Band gap and ionisation energy of sheets that contain germanium

For 9 sheets that contain germanium I calculated the band gap and ionisation energy with PBE in GPAW 26.7.0. The results are in the table that follows. Structural relaxation was done separately, with rev-vdW-DF2, before the calculations reported here.

```
crystal,form,band gap (eV),ionisation energy (eV)
GeC,"turned 180°, C over C",1.7,4.664
GeBi2Te4,"parallel, Te over Te",1.0,4.860
GeS,3 layers,1.4,4.907
MnGeP2Se6,2 layers,0.6,4.942
Ge2NCl,2 layers,0.9,5.277
Ge2PBr,single layer,1.2,5.472
TiGeO3,single layer,1.8,5.595
GeI2,2 layers,2.1,5.828
Sc2Ge2S5,2 layers,1.0,6.046
```

The ionisation energy ranges from 4.664 eV for GeC to 6.046 eV for Sc2Ge2S5. There is no consistent pattern linking band gap to ionisation energy among these entries.